Band gaps, calculated with DD-RSH-CAM in VASP 6.6.1, for 19 crystals of two elements. Values are below. Before these runs, all structures were relaxed with HSE06. The mean atomic mass column comes from the formula, not from the calculations.

| crystal | structure | band gap (eV) | mean atomic mass (u) |
|---|---|---|---|
| InI | Cmcm | 2.02 | 121 |
| ZnTe | P6_422 | 1.32 | 96 |
| TeO2 | P4_12_12 | 4.76 | 53 |
| SiO2 | P3_221 | 10.77 | 20 |
| HfO2 | P2_1/c | 6.72 | 70 |
| BaO2 | I4/mmm | 5.52 | 56 |
| ZrO2 | Pca2_1 | 6.47 | 41 |
| ScN | zinc blende | 4.07 | 29 |
| GaN | rock salt | 2.45 | 42 |
| NaO | P4_2/mnm | 7.01 | 19 |
| HfS2 | Pca2_1 | 1.84 | 81 |
| ZnTe | wurtzite | 2.51 | 96 |
| TiO2 | I4_1/amd | 4.60 | 27 |
| In2S3 | R-3c | 1.47 | 65 |
| CdS | wurtzite | 2.56 | 72 |
| AlN | wurtzite | 6.41 | 20 |
| SiO2 | P6_322 | 10.82 | 20 |
| CdSe | zinc blende | 1.58 | 96 |
| Al4C3 | R-3m | 2.31 | 21 |

SiO2 (P6_322) has the largest band gap in the table, 10.82 eV. ZnTe (P6_422) has the smallest, 1.32 eV. Crystals with a higher mean atomic mass mostly have a smaller band gap. Not without exceptions.

One case that does not fit: HfO2 against Al4C3. The mean atomic mass of HfO2 is higher (70 u against 21 u). Its band gap is larger (6.72 eV against 2.31 eV). Mean band gap for the 8 crystals that contain oxygen: 7.08 eV. For the rest: 2.59 eV.